Table of lattice parameter b and lattice parameter c for crystals of space group P2/c that contain oxygen

Listed here are the lattice parameter b and lattice parameter c of 8 crystals of space group P2/c that contain oxygen, each value calculated with PET-OMAD-S in UPET 0.3.1.

| crystal | b (Å) | c (Å) |
|---|---|---|
| SiGeO4 | 5.1941 | 4.6357 |
| ZnMoO4 | 5.7325 | 4.8638 |
| ZnWO4 | 5.7174 | 4.9134 |
| MgWO4 | 5.6823 | 4.9295 |
| GeSnO4 | 5.5265 | 5.0052 |
| LuNbO4 | 5.5604 | 5.2149 |
| LuTaO4 | 5.7180 | 5.2341 |
| YTaO4 | 5.4324 | 5.2796 |

The lattice parameter b of ZnMoO4, 5.7325 Å, is the largest in the table, and that of SiGeO4, 5.1941 Å, is the smallest. I see no clear relation between the lattice parameter c and the lattice parameter b in this table.